**Calculated maximum atomic spin moments for crystals of space group P4/mmm**

This file holds maximum atomic spin moments for 19 crystals of space group P4/mmm. The values come from PBEsol calculations run in CP2K. Before these calculations, all structures had been relaxed with PBE. The mean atomic mass is given by the formula of each crystal. It is not a result of the calculations.

```
crystal,max. spin moment of an atom (μB),mean atomic mass (u)
MnPt,4.147,125
MnRu3,2.947,90
ZrCrRu2,0.000,86
FePbO2,3.091,74
Mn2CoPd,3.802,69
Mn2NiPd,3.898,69
Ba2MoPbO6,0.000,67
AlNi6Ru,1.441,60
FeCo7,2.668,59
Mn2ZnNi,3.668,58
MnFe2Ni9,3.570,58
BaCrO2,3.464,55
BaSrRu2O6,0.000,52
La2VNiO6,1.254,48
La2AlFeO6,3.673,46
ScCr2CuS4,1.278,43
SrCaFe2O6,2.930,34
Na5CoSO2,1.830,26
Na5MnSO2,4.066,26
```

The maximum atomic spin moment does not follow the mean atomic mass in any clear way in these data. For the 7 crystals that contain manganese, the maximum atomic spin moment averages 3.728 μB. For the remaining crystals it averages 1.802 μB.